The longitudinal speed of sound, shear modulus and formation energy of crystals that contain platinum

The table below lists the longitudinal speed of sound, shear modulus and formation energy of 12 crystals that contain platinum, all calculated with r2SCAN in the unnamed plane-wave code.

| crystal | structure | longitudinal speed of sound (km/s) | shear modulus (GPa) | formation energy (eV/atom) |
|---|---|---|---|---|
| Cs2PtI2Cl2 | Cmmm | 1.995 | 6.01 | -1.434 |
| CoPtH6 | R-3 | 3.686 | 35.05 | 0.133 |
| PtSn2 | fluorite | 3.688 | 27.83 | -0.441 |
| ThPt2 | cubic Laves | 4.019 | 71.97 | -1.060 |
| LaPt2 | cubic Laves | 4.062 | 64.49 | -1.162 |
| TaAg2Pt2 | Cm | 4.214 | 72.83 | -0.260 |
| CoPt7 | Fm-3m | 4.277 | 78.64 | -0.089 |
| TaPt5 | C2/m | 4.424 | 97.94 | -0.565 |
| Cr2Pd5Pt | I4/mmm | 4.694 | 64.84 | -0.176 |
| Pt5Rh3 | I4/mmm | 4.727 | 96.88 | -0.014 |
| Al2Ni3Pt3 | Fmmm | 5.289 | 107.95 | -0.636 |
| NiPtSi2 | Pmn2_1 | 5.572 | 83.50 | -0.569 |

The shear modulus spans a range from 6.01 GPa for Cs2PtI2Cl2 up to 107.95 GPa for Al2Ni3Pt3. The shear modulus tends to follow the longitudinal speed of sound. Crystals whose longitudinal speed of sound is higher mostly show a higher shear modulus, though not in every case.

Compare Cr2Pd5Pt with TaAg2Pt2. The longitudinal speed of sound is 4.694 km/s for Cr2Pd5Pt and 4.214 km/s for TaAg2Pt2, so that of Cr2Pd5Pt is higher. Even so, the shear modulus of Cr2Pd5Pt, 64.84 GPa, is lower than that of TaAg2Pt2, 72.83 GPa. NiPtSi2 and TaPt5 also do not follow the tendency. With 5.572 km/s, the longitudinal speed of sound of NiPtSi2 is higher than the 4.424 km/s of TaPt5, while the shear modulus of NiPtSi2, 83.50 GPa, is lower than that of TaPt5, 97.94 GPa.